**Computed elastic constant C33 and Young's modulus of crystals that contain mercury**

The following table gives calculated elastic constant C33 and Young's modulus for 11 crystals that contain mercury. The calculations used Stillinger-Weber as implemented in LAMMPS 22 Jul 2025.

| crystal | structure | C33 (GPa) | Young's modulus (GPa) |
|---|---|---|---|
| Zn4HgSe2S3 | R3m | 132.74 | 75 |
| Cd3HgSeS3 | P3m1 | 113.18 | 86 |
| HgS | wurtzite | 107.74 | 65 |
| Zn3Hg2Se4S | R3m | 98.58 | 68 |
| Zn4HgTe2Se3 | R3m | 94.31 | 68 |
| Hg4TeS3 | P3m1 | 94.16 | 52 |
| ZnCdHg2Te2S2 | P3m1 | 93.08 | 56 |
| ZnHgSe2 | R3m | 84.48 | 60 |
| CdHg6Te4Se3 | R3m | 72.41 | 45 |
| HgCdTe2 | R3m | 69.61 | 45 |
| ZnHg4Te4Se | I-4 | 61.75 | 43 |

The elastic constant C33 is highest for Zn4HgSe2S3, with 132.74 GPa, and lowest for ZnHg4Te4Se, with 61.75 GPa. The elastic constant C33 and the Young's modulus tend to rise together in this table.

Hg4TeS3 has a higher elastic constant C33 than ZnHgSe2 (94.16 GPa against 84.48 GPa), yet its Young's modulus is lower, at 52 GPa against 60 GPa. Averaged over the 6 crystals that contain sulfur, the elastic constant C33 is 106.58 GPa, compared with 76.51 GPa for the remaining entries.